**Density of states near the Fermi level and volume per atom in a set of crystals of space group I4/mmm**

Using VASP 6.6.1 with PBEsol, we calculated the density of states near the Fermi level and volume per atom for 11 crystals of space group I4/mmm. The table shows what came out. The mean atomic mass in the table is not a result of the calculations. It follows directly from the formula.

```
crystal   mean atomic mass (u)  DOS within 0.2 eV of the Fermi level (states/eV per atom)  volume per atom (Å³)
HfAl2CN2                    45                                                       0.03                  10.0
Zr4TaC5                     61                                                       0.20                  12.3
Tl2BC2                      89                                                       0.28                  14.9
SmMn2Si2                    63                                                       2.05                  15.7
SrPd2P2                     72                                                       0.37                  17.2
BaCo2P2                     63                                                       0.80                  17.3
SrCu2As2                    73                                                       0.39                  18.5
Sr2MnS4                     51                                                       0.43                  21.7
In2AgSn2                   115                                                       0.41                  23.9
Ce3Hg                      155                                                       3.40                  24.8
BaSn2P2                     87                                                       0.43                  27.4
```

BaSn2P2 has the largest volume per atom here, 27.4 Å³, while HfAl2CN2 has the smallest volume per atom, 10.0 Å³. Crystals with a higher density of states near the Fermi level mostly have a larger volume per atom as well. Not every pair fits. SmMn2Si2 has a density of states near the Fermi level of 2.05 states/eV per atom and In2AgSn2 one of 0.41 states/eV per atom, so the density of states near the Fermi level of SmMn2Si2 is higher, but the volume per atom of SmMn2Si2 is smaller: 15.7 Å³, compared with 23.9 Å³ for In2AgSn2.